## Table of calculated maximum atomic spin moment and distance to the site's neighbours for sulfur-doped crystals

For 8 sulfur-doped crystals, the maximum atomic spin moment and distance to the site's neighbours were calculated with PBEsol using the unnamed plane-wave code. The results are collected in the following table.

| crystal | crystal structure | defect | max. spin moment of an atom (μB) | mean distance to neighbours (Å) |
|---|---|---|---|---|
| MnCdSe2 | Cm | S-doped, cell of 32 atoms | 4.02 | 2.4788 |
| MnTe | Cmcm | S-doped, cell of 32 atoms | 3.68 | 2.4239 |
| Ba2LaRuO6 | P-1 | S-doped, cell of 40 atoms | 1.63 | 2.3021 |
| Fe2B | I4/mcm | S-doped, cell of 24 atoms | 1.77 | 2.2109 |
| LiLa2FeO6 | R-3 | S-doped, cell of 40 atoms | 2.23 | 2.1739 |
| LiH3C3N3ClO3 | R3m | S-doped, cell of 56 atoms | 0.49 | 2.0537 |
| Ni3TeO6 | R3 | S-doped, cell of 40 atoms | 1.55 | 1.7375 |
| KHF2 | I4/mcm | S-doped, cell of 32 atoms | 0.21 | 1.5781 |

In general, the distance to the site's neighbours is larger where the maximum atomic spin moment is larger, with some exceptions. The tendency does not hold for S-doped LiLa2FeO6 and S-doped Ba2LaRuO6: with 2.23 μB the maximum atomic spin moment of S-doped LiLa2FeO6 is larger than the 1.63 μB of S-doped Ba2LaRuO6, while the distance to the site's neighbours of S-doped LiLa2FeO6, 2.1739 Å, is smaller than that of S-doped Ba2LaRuO6, 2.3021 Å. No crystal in the table exceeds the distance to the site's neighbours of S-doped MnCdSe2, which is 2.4788 Å, and none falls below that of S-doped KHF2, which is 1.5781 Å.